Calculated values of effective electron mass and mean nearest-neighbour distance for 12 crystals that contain oxygen are collected in the table. All calculations used TM and were run in VASP 6.6.1.

| crystal | structure | electron mass (mₑ) | mean nearest-neighbour distance (Å) |
|---|---|---|---|
| Ba2ZrPbO6 | Fm-3m | 0.383 | 2.28 |
| Pb2Bi2O7 | Fd-3m | 1.992 | 2.23 |
| CaPbO3 | R-3 | 0.329 | 2.20 |
| Sr2AgSbO6 | I4/m | 1.123 | 2.12 |
| Cd2BiSbO6 | R3 | 0.756 | 2.09 |
| CdSbO3 | R3 | 1.120 | 2.09 |
| La2MgGeO6 | R-3 | 1.462 | 2.02 |
| KLiNb2O6 | R3 | 1.468 | 1.98 |
| TaNbIn2O8 | P2 | 1.197 | 1.96 |
| Si2Bi2O7 | Fd-3m | 0.371 | 1.94 |
| SrMnSeO6 | P312 | 0.819 | 1.90 |
| SiGe2SnO8 | Immm | 0.253 | 1.85 |

At the top of the effective electron mass scale stands Pb2Bi2O7 with 1.992 mₑ, at the bottom SiGe2SnO8 with 0.253 mₑ. Knowing the effective electron mass of a crystal in this set says little about its mean nearest-neighbour distance.